### A table of volume per atom, formation energy and density for crystals that contain germanium

Here we look at 16 crystals that contain germanium. Their volume per atom, formation energy and density were calculated with PBE, using CP2K, and are given in the table.

```
crystal         structure  volume per atom (Å³)  formation energy (eV/atom)  density (g/cm³)
GeSnTe2              C2/m                 30.65                      -0.173             6.05
GeSn                 Imm2                 30.31                       0.077             5.24
LaScGe             I4/mmm                 26.33                      -0.712             5.39
SiGe7Sn2             Imm2                 26.02                       0.057             4.94
TiGe          zinc blende                 25.10                       0.417             3.99
Si2GeSn              P3m1                 25.05                       0.163             4.10
Ge3P4              P6_3/m                 24.39                       0.238             3.32
ZrSi4Ge4SnC2         Pmm2                 19.51                       0.273             4.52
ZrSi3Ge4               Cm                 19.18                      -0.008             5.04
ZrTi9Ge6             Amm2                 16.62                      -0.709             5.98
TiPdGe2            Pmn2_1                 16.58                      -0.369             7.50
ZrTaSi2Ge2             C2                 16.46                      -0.426             7.96
HfTiSi2Ge2             P2                 16.30                      -0.453             7.26
Pt2Ge            P6_3/mmc                 16.02                      -0.184            15.99
Pd6Si2Ge              P-6                 14.89                      -0.619             9.51
ZrHf2GeO8            C222                 13.35                      -2.978             6.72
```

Most of the time, the crystals whose density is higher are the ones whose formation energy is lower. One case that goes against this is Pt2Ge compared with LaScGe. With a density of 15.99 g/cm³ against 5.39 g/cm³, Pt2Ge has the higher density, but its formation energy of -0.184 eV/atom is higher than the -0.712 eV/atom of LaScGe. The same thing happens with TiPdGe2 and ZrTi9Ge6. Even though TiPdGe2 has the higher density, at 7.50 g/cm³ versus 5.98 g/cm³, its formation energy is higher: -0.369 eV/atom for TiPdGe2 and -0.709 eV/atom for ZrTi9Ge6.

Volumes from PBE tend to be a bit larger than measured ones, which makes the densities a bit too low. These results do not tell us if all the crystals can be made in practice. Some of them have only been described on paper.